## Minimum direct gaps of crystals that contain indium

This page collects 9 crystals that contain indium together with their minimum direct gaps, which we calculated with HSE06 using PySCF 2.15.1. Structure relaxation was done separately with r2SCAN before the calculations shown here. Unlike the other columns, the mean atomic mass comes straight from the formula rather than from the calculations.

<table>
<tr><th>crystal</th><th>structure</th><th>mean atomic mass (u)</th><th>minimum direct gap (eV)</th></tr>
<tr><td>GaInSb2</td><td>P-4m2</td><td>107.02</td><td>0.151</td></tr>
<tr><td>GaInAs2</td><td>P-4m2</td><td>83.60</td><td>0.412</td></tr>
<tr><td>In3BAs2P2</td><td>Pmm2</td><td>70.88</td><td>0.599</td></tr>
<tr><td>InCdAsS</td><td>R3m</td><td>83.55</td><td>0.657</td></tr>
<tr><td>AlInSbAs</td><td>Pmm2</td><td>84.62</td><td>0.730</td></tr>
<tr><td>AlIn3N4</td><td>Pm</td><td>53.43</td><td>1.317</td></tr>
<tr><td>AlInAsP</td><td>R3m</td><td>61.92</td><td>1.406</td></tr>
<tr><td>GaInP2</td><td>P-4m2</td><td>61.62</td><td>1.644</td></tr>
<tr><td>AlInAsP</td><td>Pmm2</td><td>61.92</td><td>1.758</td></tr>
</table>

Looking at the minimum direct gap, the values span from 0.151 eV for GaInSb2 to 1.758 eV for AlInAsP (Pmm2). On the whole, the mean atomic mass runs against the minimum direct gap: where the minimum direct gap is larger, the mean atomic mass tends to be lower. AlInAsP (Pmm2) and AlIn3N4 break the pattern: AlInAsP (Pmm2) has the larger minimum direct gap of the two (1.758 eV versus 1.317 eV), and still its mean atomic mass (61.92 u) is higher than that of AlIn3N4 (53.43 u). The 4 crystals that contain phosphorus have a mean minimum direct gap of 1.352 eV, while the others average 0.653 eV.